The table below lists the distance to the site's neighbours and maximum gap near the Fermi level of 14 lithium-doped crystals. I calculated all values with r2SCAN in the unnamed code.

| crystal | crystal structure | defect | mean distance to neighbours (Å) | max. gap near the Fermi level (eV) |
|---|---|---|---|---|
| Zn3Ga2Se6 | R3 | Li-doped, cell of 33 atoms | 2.479 | 1.7 |
| Mg3Sb2 | P-3m1 | Li-doped, cell of 45 atoms | 2.998 | 0.6 |
| SnS2 | Fd-3m | Li-doped, cell of 24 atoms | 2.658 | 1.3 |
| CuInS2 | I-42d | Li-doped, cell of 32 atoms | 2.398 | 0.5 |
| Zn2CdSe3 | P6_3mc | Li-doped, cell of 36 atoms | 2.530 | 1.4 |
| GaSb | zinc blende | Li-doped, cell of 32 atoms | 2.618 | 0.5 |
| Mg2Zn3CdO6 | Cm | Li-doped, cell of 36 atoms | 1.981 | 1.8 |
| PtS | P4_2/mmc | Li-doped, cell of 32 atoms | 2.381 | 0.9 |
| Pb8Te3Se5 | P2/m | Li-doped, cell of 32 atoms | 3.054 | 0.6 |
| ZnCd3O4 | P-43m | Li-doped, cell of 32 atoms | 2.022 | 0.5 |
| AlN | wurtzite | Li-doped, cell of 72 atoms | 2.057 | 4.1 |
| MgI2 | – | Li-doped, sheet, cell of 36 atoms | 2.983 | 4.2 |
| Cu2ZnSnSe4 | I-4 | Li-doped, cell of 32 atoms | 2.490 | 0.3 |
| InCuSe2 | I-42d | Li-doped, cell of 40 atoms | 2.522 | 0.3 |

Splitting the table in two, I get a mean maximum gap near the Fermi level of 0.4 eV for the 3 crystals that contain copper and of 1.6 eV for the rest. In this table I find no clear connection between the maximum gap near the Fermi level and the distance to the site's neighbours.